Table of calculated band gap, electron affinity and ionisation energy for films with (11-20) faces

The band gap, electron affinity and ionisation energy reported here for 11 films with (11-20) faces are calculated values. They were obtained with SIESTA 5.4.2, using vdW-DF-cx. Structural relaxation was carried out with PBEsol before the calculations reported here.

```
crystal             crystal structure    film  band gap (eV)  electron affinity (eV)  ionisation energy (eV)
GaInSbAs(11-20)                  P3m1   4.3 Å          1.570                   3.550                   5.120
CdPbSeS(11-20)                    R3m   6.1 Å          2.082                   3.034                   5.116
MgZn2CdS4(11-20)                  R3m   5.9 Å          2.716                   3.205                   5.921
Al2AsP(11-20)                     R3m   7.9 Å          1.225                   4.229                   5.455
InAgO2(11-20)                    R-3m   9.9 Å          0.488                   4.633                   5.121
AlGa4P5(11-20)                    R3m   3.8 Å          1.891                   3.623                   5.514
Al3As2P(11-20)                   P3m1   9.9 Å          0.813                   4.535                   5.348
Li2NbBiO6(11-20)                  R-3  10.4 Å          0.841                   6.250                   7.091
Ga2BiAs(11-20)                    R3m   8.5 Å          0.614                   3.706                   4.320
LiAlS2(11-20)                     R3m   9.4 Å          1.996                   3.885                   5.881
Al2Ga3SbAs4(11-20)                R3m   8.2 Å          0.947                   3.982                   4.929
```

In general, a larger electron affinity is accompanied by a smaller band gap. One deviation from the trend is found when Al2AsP(11-20) is compared with Ga2BiAs(11-20): with a larger electron affinity (4.229 eV against 3.706 eV), Al2AsP(11-20) nevertheless has a band gap that is larger (1.225 eV against 0.614 eV). A further exception is found for LiAlS2(11-20) and GaInSbAs(11-20): LiAlS2(11-20) has the larger electron affinity of the two (3.885 eV against 3.550 eV), yet its band gap (1.996 eV) is larger than that of GaInSbAs(11-20) (1.570 eV). The electron affinity ranges from 3.034 eV for CdPbSeS(11-20) to 6.250 eV for Li2NbBiO6(11-20).